### Calculated density and mean nearest-neighbour distance of crystals of space group Pmmm that contain silicon

This entry covers 16 crystals of space group Pmmm that contain silicon. Their density and mean nearest-neighbour distance were calculated with PET-OMat-S, using UPET. The mean atomic mass needs no calculation. The formula fixes it.

| crystal | mean atomic mass (u) | density (g/cm³) | mean nearest-neighbour distance (Å) |
|---|---|---|---|
| Hf2SiGe | 114.42 | 10.3 | 2.72 |
| HfTiSiGe | 81.77 | 8.0 | 2.69 |
| ZrHfSi2 | 81.47 | 7.5 | 2.72 |
| HfTi2TaSi4 | 70.94 | 7.5 | 2.62 |
| ZrHf2TiSi4 | 76.05 | 7.3 | 2.68 |
| ZrNbSiGe | 71.21 | 6.7 | 2.69 |
| HfTi2NbSi4 | 59.93 | 6.3 | 2.60 |
| Zr2SiGe | 70.79 | 6.3 | 2.75 |
| SiSn3O8 | 42.68 | 6.2 | 1.97 |
| TiPdSi2 | 52.61 | 6.1 | 2.67 |
| Co3PtSi8 | 49.71 | 6.0 | 2.34 |
| Ti2SiGe | 49.11 | 5.3 | 2.63 |
| CoNi3Si8 | 38.31 | 4.9 | 2.32 |
| TiVSi2 | 38.74 | 4.7 | 2.55 |
| TiSiO4 | 23.32 | 4.1 | 1.85 |
| RbLaSi4 | 56.12 | 3.4 | 2.71 |

Zr2SiGe has the largest mean nearest-neighbour distance in the table, at 2.75 Å. TiSiO4 has the smallest, at 1.85 Å. Where the mean atomic mass is higher, the mean nearest-neighbour distance is mostly larger too. HfTiSiGe has a higher mean atomic mass than Zr2SiGe, at 81.77 u against 70.79 u. Yet its mean nearest-neighbour distance is smaller, at 2.69 Å against 2.75 Å.